Films with (110) faces: work function and density of states near the Fermi level

The table below lists the work function and density of states near the Fermi level of 6 films with (110) faces, all calculated with PBE+D3 in CP2K 2026.2. The atomic positions and cells were relaxed with PBE first, and the calculations here were run on those structures.

| crystal | crystal structure | film | work function (eV) | DOS within 0.2 eV of the Fermi level (states/eV per atom) |
|---|---|---|---|---|
| LaB6(110) | Pm-3m | 14.7 Å | 5.037 | 0.192 |
| MgAlAg2(110) | Heusler | 6.9 Å | 4.252 | 0.341 |
| KTl2Bi(110) | Heusler | 8.6 Å | 3.058 | 0.371 |
| In(110) | bcc | 16.2 Å | 3.899 | 0.533 |
| SrSi2(110) | I4_1/amd | 7.9 Å | 3.497 | 0.477 |
| Cu(110) | fcc | 19.3 Å | 4.292 | 0.318 |

LaB6(110) has the largest work function in the table (5.037 eV), and KTl2Bi(110) has the smallest work function (3.058 eV). As a rule, a higher density of states near the Fermi level goes along with a smaller work function in this table, though it doesn't hold for every pair. In(110) and KTl2Bi(110) go against it. The density of states near the Fermi level of In(110) is higher than that of KTl2Bi(110) (0.533 states/eV per atom and 0.371 states/eV per atom), but the work function of In(110) is larger: 3.899 eV compared with 3.058 eV.